Here you find 8 point defects in crystals that contain boron with their maximum gap near the Fermi level and maximum atomic spin moment, each calculated with PBE in CP2K 2026.2. You start from structures that were already relaxed with PBEsol.

| crystal | crystal structure | defect | max. gap near the Fermi level (eV) | max. spin moment of an atom (μB) |
|---|---|---|---|---|
| LiBO2 | I-42d | Co-doped, cell of 32 atoms | 3.60 | 2.9 |
| GaBO3 | R-3c | B vacancy, cell of 39 atoms | 2.92 | 0.9 |
| BN | – | Si-doped, sheet, cell of 32 atoms | 2.45 | 0.8 |
| ScBO3 | R-3c | Ge-doped, cell of 40 atoms | 2.40 | 0.6 |
| Sr2BBrN2 | R-3m | Sr vacancy, cell of 23 atoms | 2.29 | 0.5 |
| Al2B3N5 | C2 | N vacancy (site 2 of 3), cell of 29 atoms | 2.07 | 0.4 |
| AlBN2 | P-4m2 | O-doped, cell of 32 atoms | 1.79 | 0.6 |
| BAs | zinc blende | As vacancy, cell of 31 atoms | 0.62 | 0.3 |

Sort the table by maximum gap near the Fermi level, and the maximum atomic spin moment mostly increases along with it. The Sr vacancy in Sr2BBrN2 does not fit this tendency: its maximum gap near the Fermi level is larger than that of O-doped AlBN2 (2.29 eV against 1.79 eV), yet its maximum atomic spin moment is smaller, 0.5 μB against 0.6 μB. Of all entries, Co-doped LiBO2 shows the largest maximum gap near the Fermi level (3.60 eV) and the As vacancy in BAs the smallest (0.62 eV).